The table below lists the Grüneisen parameter, electronic permittivity and effective electron mass of 8 crystals of two elements, as calculated with PBEsol in VASP 6.6.1.

| crystal | Grüneisen parameter at 300 K | electronic relative permittivity | electron mass (mₑ) |
|---|---|---|---|
| KI (rock salt) | 1.605 | 2.9 | 0.32 |
| Li3N (P6_3/mmc) | 1.548 | 5.5 | 0.33 |
| BaS3 (P-42_1m) | 1.547 | 6.6 | 0.54 |
| SrTe (rock salt) | 1.454 | 6.2 | 0.33 |
| Rb2S (antifluorite) | 1.391 | 3.3 | 0.33 |
| ZrO2 (P2_1/c) | 1.067 | 5.3 | 1.40 |
| TiO2 (C2/m) | 0.750 | 6.1 | 2.01 |
| SiS2 (P3_221) | 0.733 | 6.3 | 0.52 |

Crystals with a larger Grüneisen parameter mostly have a smaller effective electron mass. BaS3 and Rb2S run against this tendency. Although BaS3 has the larger Grüneisen parameter (1.547, compared with 1.391 for Rb2S), its effective electron mass of 0.54 mₑ is larger than the 0.33 mₑ of Rb2S. KI is found to have the largest Grüneisen parameter in the table (1.605), while SiS2 has the smallest (0.733).